## Work function and surface energy of films with (111) faces

The table holds calculated work function and surface energy of 7 films with (111) faces. Method: r2SCAN. Program: unnamed code.

| crystal | crystal structure | film | work function (eV) | surface energy (J/m²) |
|---|---|---|---|---|
| Cu3Pt(111) | Cu3Au type | 6.5 Å | 5.136 | 1.643 |
| YB6(111) | Pm-3m | 7.0 Å | 4.687 | 1.431 |
| Al(111) | fcc | 11.7 Å | 4.156 | 0.967 |
| W(111) | bcc | 6.4 Å | 4.092 | 3.981 |
| LiAl3(111) | Cu3Au type | 7.0 Å | 4.042 | 0.842 |
| La3In(111) | Cu3Au type | 14.7 Å | 3.041 | 0.785 |
| AcH2(111) | fluorite | 13.5 Å | 2.228 | 0.632 |

The surface energy is highest for W(111) (3.981 J/m²) and lowest for AcH2(111) (0.632 J/m²). Sorted by surface energy, the crystals show a mostly rising work function. A crystal with a higher surface energy usually has a larger work function. W(111) and YB6(111) break the trend. The surface energy is higher for W(111) (3.981 J/m²) than for YB6(111) (1.431 J/m²). The work function is smaller for W(111) (4.092 eV) than for YB6(111) (4.687 eV).